### Values of layer spacing, energy above the bulk and minimum direct gap calculated for sheets that contain oxygen

Listed below are the layer spacing, energy above the bulk and minimum direct gap of 9 sheets that contain oxygen, as calculated with r2SCAN+D3(BJ) using the unnamed code.

```
crystal	form	layer spacing (Å)	energy above the bulk (J/m²)	minimum direct gap (eV)
AlHO2	4 layers	5.983	1.0	5.28
LiHO	2 layers	4.162	0.5	4.67
CaCl2O4	2 layers	6.131	0.3	3.12
ZnH2O2	2 layers	4.544	0.7	3.00
Sn2O3	2 layers	6.655	0.4	2.37
MgMn2O8	3 layers	5.737	0.3	1.92
Cu2SO4	3 layers	3.634	0.6	1.90
MgSn2O3	2 layers	4.869	0.3	0.84
CdSn5O6	2 layers	4.782	0.7	0.48
```

When the crystals are compared by minimum direct gap, no consistent trend in the layer spacing is observed. For MgMn2O8 and Cu2SO4, nearly identical minimum direct gaps (1.92 eV vs 1.90 eV) are accompanied by distinctly different layer spacings (5.737 Å vs 3.634 Å). The minimum direct gap is largest for AlHO2 (5.28 eV) and smallest for CdSn5O6 (0.48 eV). When the crystals are divided according to whether they contain hydrogen, the mean minimum direct gap is 4.32 eV for the 3 that do and 1.77 eV for those that do not.